Density and volume per atom for a set of crystals that contain hafnium

In the table below, 13 crystals that contain hafnium are listed together with their density and volume per atom, which were calculated with PBE+D3(BJ) using GPAW 26.7.0. The mean atomic mass in the table is not a result of the calculations but follows from the formula.

| crystal | structure | mean atomic mass (u) | density (g/cm³) | volume per atom (Å³) |
|---|---|---|---|---|
| HfTe2 | C2/m | 144.6 | 8.4 | 28.51 |
| Hf2Te3Se | P3m1 | 136.5 | 8.1 | 27.83 |
| HfTiTe4 | C2/m | 122.8 | 7.6 | 26.76 |
| HfTeS | P3m1 | 112.7 | 7.4 | 25.16 |
| Hf2TeSe2S | P3m1 | 112.4 | 7.6 | 24.53 |
| Hf2TiTe2Se4 | P3m1 | 108.4 | 7.3 | 24.52 |
| ZrHfPt2Se8 | C2/m | 107.6 | 8.0 | 22.26 |
| ZrHf3Se8 | C2/m | 104.9 | 7.2 | 24.26 |
| HfSeS | P-6m2 | 96.5 | 7.0 | 22.77 |
| ZrHf2TeS5 | Cm | 81.8 | 5.9 | 23.21 |
| ZrHf2Se2S4 | P3m1 | 81.6 | 6.0 | 22.50 |
| HfNb3S8 | P2/m | 59.5 | 5.2 | 18.95 |
| ZrHfO4 | P-3m1 | 55.6 | 6.6 | 14.06 |

HfTe2 is found to have the highest density in the table (8.4 g/cm³), while HfNb3S8 has the lowest (5.2 g/cm³). For most entries, a higher density is accompanied by a higher mean atomic mass. An exception is found in ZrHfPt2Se8 and HfTeS: ZrHfPt2Se8 has the higher density of the two (8.0 g/cm³ against 7.4 g/cm³), yet its mean atomic mass is lower than that of HfTeS (107.6 u against 112.7 u). Because density is the mean atomic mass divided by the volume per atom, the smaller density of HfTeS relative to ZrHfPt2Se8 is explained by the room its atoms take up. Its volume per atom is 25.16 Å³, compared with 22.26 Å³ for ZrHfPt2Se8, which more than offsets its heavier atoms. For the 6 crystals that contain sulfur, the mean density is 6.5 g/cm³. For the remaining crystals it is 7.6 g/cm³.